The table below lists the formation energy and volume per atom of 13 crystals that contain tellurium, as calculated with PBEsol in VASP 6.6.1. Unlike the other columns, the mean atomic mass is obtained from the formula alone and was not calculated.

| crystal | structure | formation energy (eV/atom) | mean atomic mass (u) | volume per atom (Å³) |
|---|---|---|---|---|
| Cu2HgSiTe4 | Pmn2_1 | -0.0802 | 108.3 | 27.4 |
| CoCuTe4 | P2_1/c | -0.1597 | 105.5 | 21.4 |
| Cd5Te4S | Imm2 | -0.4095 | 110.5 | 32.1 |
| In2Te3 | P6_1 | -0.2397 | 122.5 | 35.3 |
| ReSnTe2S2 | Imm2 | -0.2468 | 104.0 | 27.2 |
| NaLi2Te3 | P-62m | -0.6804 | 69.9 | 27.2 |
| Zn4SnTe4Se | Cm | -0.2899 | 97.0 | 26.0 |
| HgPd2Te3 | P-3m1 | -0.3274 | 132.7 | 23.9 |
| Ga2Au2TeS3 | C2 | -0.3198 | 94.6 | 22.8 |
| Mg8TeSe4S3 | R-3m | -1.2481 | 45.9 | 19.9 |
| Ti5Te4 | I4/m | -0.7495 | 83.3 | 20.6 |
| YTlTeS | C2/m | -1.2648 | 113.2 | 28.4 |
| Pb10Te3Se3S4 | Amm2 | -0.4673 | 141.0 | 28.9 |

For the crystals listed here, the formation energy cannot be predicted from the mean atomic mass in any clear way.